The table below lists the outward shift of the neighbours, maximum gap near the Fermi level and maximum shift of a host atom of 9 point defects in crystals that contain indium, all calculated with PBEsol in VASP.

```
crystal     crystal structure                                                defect  mean outward shift of neighbours (Å)  max. gap near the Fermi level (eV)  max. shift of a host atom (Å)
GaIn3As2P2                 Pm  As vacancy (next to 1 Ga and 3 In), cell of 31 atoms                                -0.180                               0.459                          0.741
GaInO3                    R-3                   Ga-on-In antisite, cell of 40 atoms                                -0.115                               1.616                          0.163
Sc2GaIn2N5                R3m     Ga-on-In antisite (site 1 of 2), cell of 30 atoms                                -0.097                               1.609                          0.357
ScInN2                   R-3m                   Sc-on-In antisite, cell of 32 atoms                                -0.038                               1.011                          0.058
Ga3InN4                  P3m1             N vacancy (site 3 of 4), cell of 31 atoms                                -0.029                               0.685                          0.139
ScInCu2O4               P-3m1                          Cu vacancy, cell of 31 atoms                                 0.087                               1.215                          0.143
GaIn2P3                  P3m1                   In-on-Ga antisite, cell of 24 atoms                                 0.122                               0.649                          0.147
Al3InO6                    Cm     In-on-Al antisite (site 2 of 3), cell of 30 atoms                                 0.198                               2.813                          0.327
ScAl2In3N6                 Cm     In-on-Al antisite (site 2 of 2), cell of 36 atoms                                 0.206                               1.124                          0.230
```

For these entries, knowing the outward shift of the neighbours does not allow the maximum shift of a host atom to be judged in any clear way. Of all entries, the Sc-on-In antisite in ScInN2 has the smallest maximum shift of a host atom at 0.058 Å, whereas the As vacancy in GaIn3As2P2 reaches 0.741 Å, the largest maximum shift of a host atom listed.